Calculated defect formation energy and gap between filled and empty levels of point defects in crystals that contain indium

The following table reports the defect formation energy and gap between filled and empty levels of 10 point defects in crystals that contain indium. All values were computed at the PBE level with Quantum ESPRESSO.

```
crystal,crystal structure,defect,defect formation energy (eV),gap between filled and empty levels (eV)
GaInN2,P-4m2,"Ga-on-In antisite, cell of 32 atoms",-1.04,0.235
GaIn3N4,Pm,"In-on-Ga antisite, cell of 32 atoms",0.84,0.000
AlGaIn2O6,P-6m2,"O vacancy (next to 3 Ga), cell of 29 atoms",4.11,1.487
AlIn2As2P,Cm,"P-on-As antisite (next to 2 Al and 2 In), cell of 36 atoms",-0.07,0.450
AlGaIn2N4,I-42m,"Ga-on-Al antisite, cell of 32 atoms",1.79,0.560
Al5GaIn2N8,P3m1,"In-on-Al antisite (site 5 of 5), cell of 48 atoms",3.07,1.042
Ga3InN4,Pm,"Ga vacancy (site 3 of 3), cell of 31 atoms",6.75,0.184
GaInO3,R-3,"Ga vacancy, cell of 39 atoms",8.97,0.000
Al2In4Sb3As3,Cm,"Sb-on-Al antisite (next to 3 As and 1 Sb), cell of 24 atoms",1.49,0.000
GaInSb2,R3m,"Ga-on-Sb antisite (next to 1 Ga and 3 In), cell of 28 atoms",1.13,0.000
```

In the present data, the gap between filled and empty levels gives no reliable indication of the defect formation energy. The 5 crystals that contain aluminium have a mean gap between filled and empty levels of 0.708 eV, compared with 0.084 eV for the remainder.